# Calculated minimum direct gaps of crystals of space group Pmm2

This table contains minimum direct gaps of 15 crystals of space group Pmm2, computed at the HSEsol level with VASP 6.6.1. Before these calculations, the structures were relaxed with PBEsol. The mean atomic mass is derived from the chemical formula rather than from the calculations.

```
crystal,mean atomic mass (u),minimum direct gap (eV)
Mg3AsP,35.76,1.94
ZrTiPb2O6,64.95,3.58
TiPbSeO2,73.21,1.58
AlInSbAs,84.62,0.80
HfTi2Pb3O9,69.32,3.56
Mg2ZrSiO6,26.39,4.67
GaInAsP,72.61,1.06
Sr2TiSnO6,43.78,4.19
BaSrZrTiO6,46.00,4.00
Sr2ZrTiO6,41.03,4.39
BaSrHfTiO6,54.73,4.07
AlInSbP,73.63,0.87
GaIn3Sb3As,106.80,0.25
YAgSO,61.21,2.07
Al4SbAsP2,45.82,1.35
```

The largest minimum direct gap in the table is found for Mg2ZrSiO6 (4.67 eV), the smallest for GaIn3Sb3As (0.25 eV). Crystals with a higher mean atomic mass mostly have a smaller minimum direct gap. An exception is seen for BaSrHfTiO6 and Mg3AsP: BaSrHfTiO6 has the higher mean atomic mass of the two (54.73 u against 35.76 u), yet its minimum direct gap is larger (4.07 eV against 1.94 eV).